We have now calculated the electron affinity and ionisation energy for 14 films with (11-20) faces, using RPBE in VASP, and the results are collected in the table. Before these calculations, we relaxed all structures with PBE.

```
crystal         crystal structure              film  electron affinity (eV)  ionisation energy (eV)
Rb2SnF6(11-20)              P-3m1             9.3 Å                   3.022                    8.01
SrCaBr4(11-20)               R-3m             5.2 Å                   2.141                    6.15
MgZnSeS(11-20)               P3m1             8.1 Å                   3.323                    6.02
Cd2TeSe(11-20)               P3m1             4.5 Å                   3.438                    5.64
AlGa2N3(11-20)               P3m1             6.4 Å                   3.775                    5.59
BeGeAs2(11-20)                R3m             3.9 Å                   4.280                    5.27
SiGe5(11-20)                 P3m1   4.0 Å, H-capped                   2.958                    4.91
Pb2TeSe(11-20)               R-3m             9.0 Å                   3.602                    4.71
GaAlSb2(11-20)                R3m             6.6 Å                   4.569                    4.68
GeTe(11-20)                   R3m             8.4 Å                   3.937                    4.64
SiGe2C(11-20)                P3m1             9.0 Å                   4.450                    4.49
Ge3Sn(11-20)                  R3m  10.6 Å, H-capped                   3.899                    4.38
GeSn2C(11-20)                 R3m             6.0 Å                   4.068                    4.25
ZrNbSiB(11-20)                R3m             3.4 Å                   3.959                    4.00
```

None of the other crystals reaches the ionisation energy of Rb2SnF6(11-20), which is 8.01 eV, and none goes below that of ZrNbSiB(11-20), which is 4.00 eV. As a rough rule here, the larger the electron affinity, the lower the ionisation energy.

A case that breaks the pattern is BeGeAs2(11-20) next to Ge3Sn(11-20). Its electron affinity is larger, 4.280 eV compared with 3.899 eV, and still its ionisation energy is higher, 5.27 eV compared with 4.38 eV. The same happens with GaAlSb2(11-20) and ZrNbSiB(11-20). At 4.569 eV, GaAlSb2(11-20) has the larger electron affinity (3.959 eV for ZrNbSiB(11-20)), and still its ionisation energy of 4.68 eV is higher than the 4.00 eV found for ZrNbSiB(11-20). If we take only the 6 crystals that contain germanium, their mean ionisation energy is 4.66 eV, while the rest of the table averages 5.60 eV.